### Crystals that contain manganese compared by elastic constant C44, volume per atom and Young's modulus

This entry covers 6 crystals that contain manganese. Their elastic constant C44, volume per atom and Young's modulus come from MACE-MPA-0 calculations run in MACE.

```
crystal     structure  C44 (GPa)  volume per atom (Å³)  Young's modulus (GPa)
NbMnC2       P6_3/mmc     104.00                  9.85                 304.12
MnFeCo3Ni3       R-3m      80.70                 11.29                 236.55
VMnFe4          P-6m2      61.37                 11.96                 186.01
PrMn2Ge2C      P4/mmm      62.22                 14.99                 165.87
MnPdSi          P-62m      86.01                 13.98                 149.75
MnPd        CsCl type      89.06                 15.20                 115.83
```

MnPd has the largest volume per atom in the table, at 15.20 Å³, and NbMnC2 the smallest, at 9.85 Å³. In general, where the volume per atom is larger, the Young's modulus is lower, with some exceptions. PrMn2Ge2C does not fit this tendency. Its volume per atom is larger than that of MnPdSi (14.99 Å³ against 13.98 Å³), yet its Young's modulus is higher (165.87 GPa against 149.75 GPa).